Calculated minimum direct gaps for crystals of space group P4mm

For 14 crystals of space group P4mm, the minimum direct gaps were calculated with PBEsol, using Elk. The results are collected in the table that follows. Relaxation of the crystal structures preceded these calculations and was carried out with PBE. The mean atomic mass in the table is not a result of the calculations. It follows directly from the chemical formula.

| crystal | minimum direct gap (eV) | mean atomic mass (u) |
|---|---|---|
| SrZrO3 | 3.61 | 45.4 |
| CsTlBrCl | 2.89 | 113.2 |
| Pb2BrClF2 | 2.88 | 94.6 |
| CsTlBrF | 2.68 | 109.0 |
| PbZrO3 | 2.62 | 69.3 |
| HfPbO3 | 2.59 | 86.7 |
| RbNbO3 | 2.58 | 45.3 |
| KNbO3 | 2.42 | 36.0 |
| BaCa2AsP | 1.75 | 64.7 |
| CsTlHBr | 1.70 | 104.6 |
| BaSnO2 | 1.45 | 72.0 |
| La2AsClF2 | 0.26 | 71.0 |
| La2BiClF2 | 0.18 | 93.4 |
| La2SbClF2 | 0.18 | 78.8 |

Although their mean atomic masses are almost equal (94.6 u for Pb2BrClF2, 93.4 u for La2BiClF2), the two differ markedly in minimum direct gap, at 2.88 eV and 0.18 eV. The minimum direct gap does not appear to follow the mean atomic mass in any recognisable way here. Separating out the 3 crystals that contain lanthanum gives an average minimum direct gap of 0.21 eV for this group and 2.47 eV for all others.